### The calculated density and estimated Vickers hardness of a set of crystals that contain phosphorus

What follows is a set of 8 crystals that contain phosphorus, with the density and estimated Vickers hardness of each worked out by calculation with r2SCAN in VASP.

\begin{tabular}{lrrr}
\hline
crystal & structure & density (g/cm³) & estimated Vickers hardness (GPa) \\
\hline
In4SbAsP2 & Pmm2 & 5.21 & 4.43 \\
GaInAsP & Pmm2 & 4.99 & 5.99 \\
GaP & P4\_2/mnm & 3.92 & 6.38 \\
Ga4SbP3 & Amm2 & 4.61 & 7.42 \\
Al3AsP2 & Imm2 & 2.84 & 7.53 \\
Al4AsP3 & I-42m & 2.72 & 7.61 \\
Ga4AsP3 & Pm & 4.45 & 8.30 \\
AlGaPN & Pmm2 & 3.89 & 11.30 \\
\hline
\end{tabular}

For density, In4SbAsP2 sits at the upper end of the table with 5.21 g/cm³ and Al4AsP3 at the lower end with 2.72 g/cm³. On the whole, crystals with a higher estimated Vickers hardness have a lower density, though the rule is not strict.

The comparison of Ga4AsP3 with Al3AsP2 goes against the trend. With 8.30 GPa to 7.53 GPa, Ga4AsP3 has the higher estimated Vickers hardness, but with 4.45 g/cm³ to 2.84 g/cm³, its density is the higher of the two. AlGaPN and Al4AsP3 break the pattern too: AlGaPN has the higher estimated Vickers hardness (11.30 GPa against 7.61 GPa), yet its density, at 3.89 g/cm³, is higher than that of Al4AsP3 (2.72 g/cm³). Averaged over the 3 crystals that contain aluminium, the density is 3.15 g/cm³. For the others, it is 4.64 g/cm³.

Calculations of this kind cannot tell us whether all of these crystals can actually be made, and some of them exist only on paper.